**Crystals of space group R-3c: minimum direct gaps**

For 10 crystals of space group R-3c, we calculated the minimum direct gaps with SCAN in VASP, and the results are listed in the table. The crystal structures were relaxed beforehand with a different method, PBE. The mean atomic mass follows from the formula of each crystal and was not calculated.

```
crystal,minimum direct gap (eV),mean atomic mass (u)
AgNO3,2.06,33.97
HfPb4O6,1.91,100.30
Ba4HfO6,3.44,74.89
KBiO3,0.18,59.21
MgCO3,6.23,16.86
Y2O3,5.08,45.16
Sr4HfO6,4.26,56.81
Al2O3,6.59,20.39
YAlO3,5.70,32.78
Ga2O3,3.15,37.49
```

Here minimum direct gap and mean atomic mass tend to go in opposite directions: where the minimum direct gap is larger, the mean atomic mass is mostly lower. A counterexample is Sr4HfO6, which has a larger minimum direct gap than AgNO3 (4.26 eV against 2.06 eV) and still a mean atomic mass that is higher (56.81 u against 33.97 u). The largest minimum direct gap in the table belongs to Al2O3, at 6.59 eV, and the smallest to KBiO3, at 0.18 eV.